### Table of formation energy, lattice parameter c, density and longitudinal speed of sound for crystals of space group Cmm2

For 7 crystals of space group Cmm2, the table gives the formation energy, lattice parameter c, density and longitudinal speed of sound as calculated with MACE-MPA-0+D3(BJ) in MACE 0.3.16.

\begin{tabular}{lrrrr}
\hline
crystal & formation energy (eV/atom) & c (Å) & density (g/cm³) & longitudinal speed of sound (km/s) \\
\hline
Al2Ga2SbAs3 & -0.285 & 5.765 & 4.645 & 4.910 \\
NbCu3Te2S2 & -0.389 & 5.621 & 5.566 & 3.735 \\
BeCd3Se2S2 & -0.667 & 5.739 & 5.035 & 4.094 \\
MgCd3Se2S2 & -0.807 & 5.964 & 4.603 & 3.820 \\
YAlGa2N4 & -0.971 & 4.541 & 5.153 & 6.499 \\
SiGeSn2O8 & -2.095 & 6.048 & 6.178 & 7.763 \\
HfGe2SnO8 & -2.307 & 6.147 & 7.216 & 6.780 \\
\hline
\end{tabular}

Of all crystals in the table, SiGeSn2O8 has the highest longitudinal speed of sound (7.763 km/s) and NbCu3Te2S2 the lowest (3.735 km/s). As a rule, where the formation energy is higher, the longitudinal speed of sound is lower.

One departure is seen for Al2Ga2SbAs3, whose formation energy of -0.285 eV/atom is higher than the -0.807 eV/atom of MgCd3Se2S2, while its longitudinal speed of sound of 4.910 km/s is higher than the 3.820 km/s of MgCd3Se2S2. Averaging the longitudinal speed of sound gives 3.883 km/s over the 3 crystals that contain sulfur and 6.488 km/s over the others.